# Computed net spin moment per atom and density of states near the Fermi level, crystals that contain molybdenum

Given: the net spin moment per atom and density of states near the Fermi level of 7 crystals that contain molybdenum, as calculated with WC in GPAW. Structures: relaxed with PBEsol before the calculations reported here. The formula alone fixes the mean atomic mass, so it is not a result of the calculations.

| crystal | structure | mean atomic mass (u) | net moment per atom (μB) | DOS within 0.2 eV of the Fermi level (states/eV per atom) |
|---|---|---|---|---|
| CoAgMo6 | Pm-3 | 93 | 0.11 | 1.175 |
| CoPtMo6 | Pm-3 | 104 | 0.17 | 1.167 |
| FeMoSn | P6_3/mmc | 90 | 0.00 | 0.865 |
| CrMoN2 | P4/mmm | 44 | 0.46 | 0.743 |
| CrMoN2 | R-3m | 44 | 0.65 | 0.628 |
| MnMoP2 | P-3m1 | 53 | 0.34 | 0.474 |
| MoTeO4 | Cmmm | 48 | 0.33 | 0.301 |

Crystals with a higher mean atomic mass mostly have a smaller net spin moment per atom. An exception: CoPtMo6 has a higher mean atomic mass than FeMoSn (104 u against 90 u), and still its net spin moment per atom of 0.17 μB is larger than that of FeMoSn, 0.00 μB. The largest net spin moment per atom belongs to CrMoN2 (R-3m), at 0.65 μB, and the smallest net spin moment per atom to FeMoSn, at 0.00 μB.